**Table of change in volume per atom, maximum gap near the Fermi level and distance to the site's neighbours for silicon-doped crystals that contain oxygen**

Data: change in volume per atom, maximum gap near the Fermi level and distance to the site's neighbours of 12 silicon-doped crystals that contain oxygen, each value calculated in VASP with PBEsol.

| crystal | crystal structure | defect | change in volume (%) | max. gap near the Fermi level (eV) | mean distance to neighbours (Å) |
|---|---|---|---|---|---|
| LiBO2 | I-42d | Si-doped, cell of 32 atoms | 6.43 | 6.285 | 1.724 |
| ZnN2O6 | Pa-3 | Si-doped, cell of 36 atoms | 4.20 | 2.980 | 1.569 |
| ScBO3 | R-3c | Si-doped, cell of 40 atoms | 0.99 | 2.981 | 1.650 |
| ScZnAlO4 | R3m | Si-doped, cell of 28 atoms | 0.42 | 2.946 | 1.762 |
| Sc2GaInO6 | R3 | Si-doped, cell of 40 atoms | -0.18 | 2.995 | 1.842 |
| GaIn3O6 | R3 | Si-doped, cell of 40 atoms | -0.44 | 1.208 | 1.850 |
| LaAlO3 | R-3c | Si-doped, cell of 40 atoms | -1.13 | 3.551 | 1.804 |
| SrAs2O6 | P-31m | Si-doped, cell of 27 atoms | -1.18 | 3.523 | 1.794 |
| CdGeO3 | R-3c | Si-doped, cell of 40 atoms | -1.40 | 1.214 | 1.836 |
| Mg2TiGeO6 | R3 | Si-doped, cell of 40 atoms | -1.63 | 3.369 | 1.828 |
| ZnSnO3 | R3c | Si-doped, cell of 40 atoms | -2.99 | 1.259 | 1.858 |
| ScZnInO4 | R3m | Si-doped, cell of 28 atoms | -3.11 | 1.478 | 1.873 |

Highest value of change in volume per atom: Si-doped LiBO2, 6.43 %. Lowest value: Si-doped ScZnInO4, -3.11 %. Crystals with a larger change in volume per atom mostly have a smaller distance to the site's neighbours. Si-doped Sc2GaInO6 and Si-doped SrAs2O6 run against this tendency. Si-doped Sc2GaInO6 has the larger change in volume per atom, -0.18 % against -1.18 %, but its distance to the site's neighbours, 1.842 Å, is larger than the 1.794 Å of Si-doped SrAs2O6.